For this numerical experiment the maximum zone-centre phonon frequency without LO shift, mean nearest-neighbour distance, formation energy and density of 13 crystals that contain bromine were calculated with PBEsol, using the unnamed code, and the results are collected in the following table.

\begin{tabular}{lrrrr}
\hline
crystal & max. phonon at Γ, no LO shift (cm⁻¹) & mean nearest-neighbour distance (Å) & formation energy (eV/atom) & density (g/cm³) \\
\hline
Cs2Pb2Br3Cl3 (P-4m2) & 213.15 & 3.087 & -1.47 & 4.478 \\
Cs2LiLaBr6 (Fm-3m) & 222.11 & 2.961 & -1.99 & 4.269 \\
Cs2SiI5Br (I4mm) & 310.56 & 2.898 & -1.11 & 4.732 \\
Rb2SiI5Br (I4mm) & 317.63 & 2.878 & -1.05 & 4.474 \\
K2SiI5Br (I4mm) & 323.45 & 2.861 & -1.02 & 4.131 \\
Na3BrCl2 (P-6m2) & 241.09 & 2.848 & -1.75 & 2.578 \\
Tl2SiI5Br (I4mm) & 325.18 & 2.791 & -0.62 & 6.196 \\
Cs2PtBr6 (Fm-3m) & 231.49 & 2.761 & -1.22 & 5.220 \\
CuAgBr2 (R-3m) & 145.23 & 2.687 & -0.27 & 6.732 \\
Li5BrCl4 (I4/mmm) & 368.14 & 2.505 & -1.84 & 2.503 \\
Mg2BrCl3 (P-6m2) & 343.85 & 2.443 & -1.64 & 2.452 \\
Ni2SbBr (P-4m2) & 275.99 & 2.418 & 0.07 & 6.682 \\
LiCuBrF (P3m1) & 514.88 & 2.065 & -1.24 & 4.036 \\
\hline
\end{tabular}

The formation energy spans a range from −1.99 eV/atom for Cs2LiLaBr6 up to 0.07 eV/atom for Ni2SbBr. Crystals with a higher formation energy tend to have a higher density as well, although the trend is not strict. Not all crystals follow the trend, as K2SiI5Br and Cs2Pb2Br3Cl3 show. The formation energy is higher for K2SiI5Br (−1.02 eV/atom versus −1.47 eV/atom), but the density of K2SiI5Br, 4.131 g/cm³, is lower than that of Cs2Pb2Br3Cl3, 4.478 g/cm³. The same kind of deviation also occurs for Mg2BrCl3 relative to Cs2LiLaBr6, where a higher formation energy (−1.64 eV/atom versus −1.99 eV/atom) is accompanied by a density that is lower (2.452 g/cm³ versus 4.269 g/cm³). Along the series K2SiI5Br −1.02 eV/atom, Rb2SiI5Br −1.05 eV/atom, Cs2SiI5Br −1.11 eV/atom, in which a single element is replaced by the next heavier member of its group, the formation energy falls at every step. Splitting the table into the 4 crystals that contain chlorine and the rest, we obtain mean formation energy values of −1.68 eV/atom and −0.94 eV/atom, respectively. The calculations leave open whether each crystal can be made in practice, and some of them exist only on paper.